Table of shear modulus, bulk modulus, Poisson's ratio and effective hole mass, crystals that contain oxygen

This table covers 7 crystals that contain oxygen. The columns give shear modulus, bulk modulus, Poisson's ratio and effective hole mass, calculated with PW91 in SIESTA.

```
crystal    structure  shear modulus (GPa)  bulk modulus (GPa)  Poisson's ratio  hole mass (mₑ)
MgO        rock salt               119.44               139.1             0.17             0.9
ScAlO3           R3c               101.43               179.5             0.26             1.1
ZrGeO4          Cmmm                97.97               195.3             0.29             1.7
ScInO3           R3c                67.41               159.9             0.32             1.7
Li2TiWO6          R3                45.71                87.0             0.28             1.9
Li2TaNbO6         R3                44.17                86.8             0.28             2.1
AlInO3          R-3c                94.93               182.3             0.28             2.1
```

A larger effective hole mass mostly goes with a lower shear modulus. AlInO3 does not follow this. Its effective hole mass is larger than that of Li2TiWO6, 2.1 mₑ against 1.9 mₑ. Yet its shear modulus is higher: 94.93 GPa against 45.71 GPa.